This table collects 14 crystals of space group I4_1/amd that contain oxygen. Their band gaps were calculated with GPAW 26.7.0 at the WC level. The geometries going into these calculations come from a prior relaxation with PBEsol. No calculation was needed for the mean atomic mass, because it is set by the formula of each crystal.

| crystal | mean atomic mass (u) | band gap (eV) |
|---|---|---|
| LiFeO2 | 23.7 | 0.0 |
| SrCu2O2 | 49.3 | 1.8 |
| NaMo2O4 | 39.8 | 0.0 |
| SbO2 | 51.3 | 0.0 |
| ScNO4 | 20.5 | 3.4 |
| ScSbO4 | 38.5 | 2.1 |
| HfO2 | 70.2 | 4.2 |
| BiVO4 | 54.0 | 2.4 |
| HfTiO4 | 48.4 | 3.6 |
| ScAsO4 | 30.6 | 3.7 |
| GeO2 | 34.9 | 2.1 |
| BaCu2O2 | 59.3 | 1.3 |
| ScPO4 | 23.3 | 4.7 |
| NbBiO4 | 61.0 | 2.7 |

The band gap does not follow the mean atomic mass in any obvious pattern within this set. Of the crystals in the table, 4 contain scandium. Their mean band gap is 3.5 eV, while the rest average 1.8 eV. Band gaps calculated with WC are usually smaller than measured ones.